# Ionisation energy, electron affinity and band gap calculated for films that contain arsenic

Using VASP 6.6.1 with revPBE, we computed the ionisation energy, electron affinity and band gap of 6 films that contain arsenic. The results are listed in the table. Before these calculations, all structures had been relaxed with PBE.

| crystal | crystal structure | film | ionisation energy (eV) | electron affinity (eV) | band gap (eV) |
|---|---|---|---|---|---|
| AlGa2As2P(100) | Imm2 | 8.0 Å | 5.14 | 3.9 | 1.20 |
| AlIn2As2P(11-20) | P3m1 | 8.4 Å | 5.09 | 3.8 | 1.28 |
| Al5AsP4(100) | I-4 | 17.6 Å | 5.06 | 4.5 | 0.61 |
| In5Sb2As3(100) | Imm2 | 9.0 Å | 4.68 | 3.9 | 0.79 |
| In3SbAsP(100) | – | 9 Å, As at the surface | 4.61 | 4.0 | 0.62 |
| In6BiSb2AsP2(100) | – | 9 Å, Bi at the surface | 4.14 | 3.8 | 0.29 |

Crystals with a larger band gap tended to have a higher ionisation energy as well. AlIn2As2P(11-20) and AlGa2As2P(100) went against this. With 1.28 eV, AlIn2As2P(11-20) had a larger band gap than AlGa2As2P(100), which had 1.20 eV. Even so, the ionisation energy of AlIn2As2P(11-20), 5.09 eV, was lower than that of AlGa2As2P(100), 5.14 eV.

Averaged over the 3 crystals that contain antimony, the band gap was 0.57 eV. For the other crystals it was 1.03 eV. AlIn2As2P(11-20) came out with the largest band gap, 1.28 eV, and In6BiSb2AsP2(100) with the smallest band gap, 0.29 eV.